**Comparing Poisson's ratio, mean nearest-neighbour distance and Young's modulus across crystals that contain beryllium**

I calculated the Poisson's ratio, mean nearest-neighbour distance and Young's modulus of 12 crystals that contain beryllium with MACE-MPA-0+D3(BJ). The program used was MACE 0.3.16. The results are collected in the table.

```
crystal	Poisson's ratio	mean nearest-neighbour distance (Å)	Young's modulus (GPa)
Be4I5Br3 (P1)	0.186	2.287	19.2
MgBeCd2Te4 (Cm)	0.367	2.623	37.0
MgBeHg2S4 (P3m1)	0.387	2.344	41.2
BeCd3Se2S2 (Cmm2)	0.353	2.318	51.9
Zn2Be3Cd2Te7 (R3m)	0.339	2.536	52.5
ZnBeHgTe3 (Cm)	0.331	2.539	54.0
BeCdSeS (P3m1)	0.333	2.238	66.5
Zn3Be2HgS6 (P3m1)	0.336	2.236	78.5
Be2SiGeAs4 (I-4)	0.287	2.275	111.5
Be2SiGeAs2P2 (P1)	0.279	2.199	125.9
Be2SiGeAsP3 (P1)	0.275	2.184	130.4
Be2SiGeP4 (I-4)	0.270	2.171	137.6
```

Among these crystals, the mean nearest-neighbour distance is largest for MgBeCd2Te4, with 2.623 Å. It is smallest for Be2SiGeP4, with 2.171 Å. In most cases, a larger mean nearest-neighbour distance goes with a lower Young's modulus.

Comparing ZnBeHgTe3 and Be4I5Br3 shows an exception. The mean nearest-neighbour distance is larger for ZnBeHgTe3 (2.539 Å) than for Be4I5Br3 (2.287 Å). The Young's modulus, however, is higher for ZnBeHgTe3 (54.0 GPa) than for Be4I5Br3 (19.2 GPa). Be4I5Br3 and Be2SiGeAs4 have nearly the same mean nearest-neighbour distance, 2.287 Å and 2.275 Å. Their Young's modulus, however, is clearly different: 19.2 GPa against 111.5 GPa.